# Crystals of four elements: calculated longitudinal speed of sound, maximum zone-centre phonon frequency without LO shift and transverse speed of sound

The table lists the longitudinal speed of sound, maximum zone-centre phonon frequency without LO shift and transverse speed of sound of 8 crystals of four elements, calculated with PBEsol in the unnamed plane-wave code.

```
crystal             longitudinal speed of sound (km/s)  max. phonon at Γ, no LO shift (cm⁻¹)  transverse speed of sound (km/s)
MgTi2PbO6 (Pmm2)                                 4.154                                771.42                             2.046
Mg2ZnCdTe4 (P3m1)                                3.486                                277.32                             1.680
Zn2CdHg2Te5 (Imm2)                               3.170                                177.72                             1.593
CdAg2SiSe4 (I-42m)                               3.757                                399.06                             1.663
MgCd5Te3Se3 (P3m1)                               3.405                                253.76                             1.599
ZrTiPb2O6 (Cm)                                   4.489                                715.17                             2.002
Th2AsIO2 (P4mm)                                  3.363                                455.60                             2.228
Mg4HfSiO8 (F-43m)                                7.170                                830.40                             3.813
```

In general, the transverse speed of sound is higher where the maximum zone-centre phonon frequency without LO shift is higher. An exception appears when MgTi2PbO6 is compared with Th2AsIO2. With a maximum zone-centre phonon frequency without LO shift of 771.42 cm⁻¹ against 455.60 cm⁻¹, MgTi2PbO6 has the higher maximum zone-centre phonon frequency without LO shift, while its transverse speed of sound (2.046 km/s) is lower than that of Th2AsIO2 (2.228 km/s).